# Crystals of three elements: effective hole masses

Below are 7 crystals of three elements. The effective hole masses shown for them are r2SCAN results from VASP. One point on the geometry. The structures come from an earlier relaxation with rVV10. Keep in mind that the mean atomic mass is not computed. It is fixed by the formula.

| crystal | hole mass (mₑ) | mean atomic mass (u) |
|---|---|---|
| MgGe3O4 (Amm2) | 1.5 | 38.27 |
| ZnSnO2 (P4mm) | 1.3 | 54.02 |
| MgSn3O4 (Amm2) | 0.9 | 55.55 |
| CdSnO2 (P4mm) | 0.9 | 65.78 |
| Ge4Se3S (Pm) | 0.7 | 69.94 |
| W2Te3Se (P-3m1) | 0.6 | 138.24 |
| GeBi2Te4 (R3m) | 0.3 | 143.00 |

Now compare the mean atomic mass with the effective hole mass. Crystals whose mean atomic mass is higher mostly have a smaller effective hole mass. This is a tendency, not a strict rule. MgGe3O4 has the largest effective hole mass here, 1.5 mₑ. GeBi2Te4 has the smallest, 0.3 mₑ. Now split the table. 4 crystals contain oxygen. Their mean effective hole mass is 1.1 mₑ. The others average 0.5 mₑ.